What follows is a table of 7 point defects in crystals that contain arsenic together with their maximum shift of a host atom and outward shift of the neighbours. The values are not measured but calculated, using PBEsol+D3(BJ) as implemented in GPAW 26.7.0.

<table>
<tr><th>crystal</th><th>crystal structure</th><th>defect</th><th>max. shift of a host atom (Å)</th><th>mean outward shift of neighbours (Å)</th></tr>
<tr><td>Al3BAs2P2</td><td>P3m1</td><td>Al-on-As antisite (next to 1 Al and 3 B), cell of 32 atoms</td><td>0.09</td><td>0.1</td></tr>
<tr><td>Ga2AsP</td><td>R3m</td><td>Ga-on-As antisite, cell of 28 atoms</td><td>0.09</td><td>0.0</td></tr>
<tr><td>Ga6As5P</td><td>P3m1</td><td>P-on-As antisite (site 1 of 5), cell of 36 atoms</td><td>0.07</td><td>-0.1</td></tr>
<tr><td>Ga5InAs4P2</td><td>Pm</td><td>As vacancy (site 1 of 4), cell of 23 atoms</td><td>0.80</td><td>-0.2</td></tr>
<tr><td>Ga5As4P</td><td>Cm</td><td>As vacancy (site 1 of 4), cell of 29 atoms</td><td>0.81</td><td>-0.3</td></tr>
<tr><td>AlIn2As3</td><td>P3m1</td><td>As vacancy (next to 1 Al and 3 In), cell of 23 atoms</td><td>0.39</td><td>-0.3</td></tr>
<tr><td>Si3As4</td><td>P-43m</td><td>As vacancy, cell of 27 atoms</td><td>1.44</td><td>-0.5</td></tr>
</table>

The maximum shift of a host atom and the outward shift of the neighbours tend to run in opposite directions: where the maximum shift of a host atom is larger, the outward shift of the neighbours is mostly smaller. Compare the Al-on-As antisite in Al3BAs2P2 and the P-on-As antisite in Ga6As5P. Although the maximum shift of a host atom of the Al-on-As antisite in Al3BAs2P2 is larger (0.09 Å against 0.07 Å), its outward shift of the neighbours (0.1 Å) is larger than the -0.1 Å of the P-on-As antisite in Ga6As5P. The largest outward shift of the neighbours in the table belongs to the Al-on-As antisite in Al3BAs2P2 and the smallest to the As vacancy in Si3As4, the two values being 0.1 Å and -0.5 Å.